Below are maximum gap near the Fermi level and maximum atomic spin moment for 10 point defects in crystals that contain oxygen. All numbers come from r2SCAN+D3(BJ) calculations run in VASP 6.6.1. Structures used here were first relaxed at the PBE level.

```
crystal    crystal structure                                      defect  max. gap near the Fermi level (eV)  max. spin moment of an atom (μB)
GeSn3O8                 Immm  Sn vacancy (site 2 of 2), cell of 23 atoms                               0.640                             0.542
Mg2CdO3                I-4m2                                      25% Cu                               0.701                             0.659
Ga2CdO4               spinel         Cd-on-Ga antisite, cell of 28 atoms                               1.385                             0.136
Zn2GeSnO6                 R3                Sn vacancy, cell of 39 atoms                               1.738                             0.385
Ca3SiO5                  R3m                  Cu-doped, cell of 27 atoms                               2.098                             0.569
Sr3P2O8                 R-3m                 P vacancy, cell of 51 atoms                               2.508                             0.465
MgZnO2                  R-3m                Mg vacancy, cell of 31 atoms                               2.551                             0.202
Si3GeO8                   C2                                     12.5% N                               2.884                             0.600
Mg2GeSnO6                 R3                  Al-doped, cell of 40 atoms                               3.611                             0.106
SiO2                    Ima2                Si vacancy, cell of 35 atoms                               3.734                             0.790
```

At 3.734 eV, the maximum gap near the Fermi level of the Si vacancy in SiO2 is the largest in the set, while the Sn vacancy in GeSn3O8 sits at the bottom with 0.640 eV. No clear relation between maximum atomic spin moment and maximum gap near the Fermi level shows up in this table. The 3 crystals that contain silicon have a mean maximum gap near the Fermi level of 2.905 eV. The others average 1.876 eV.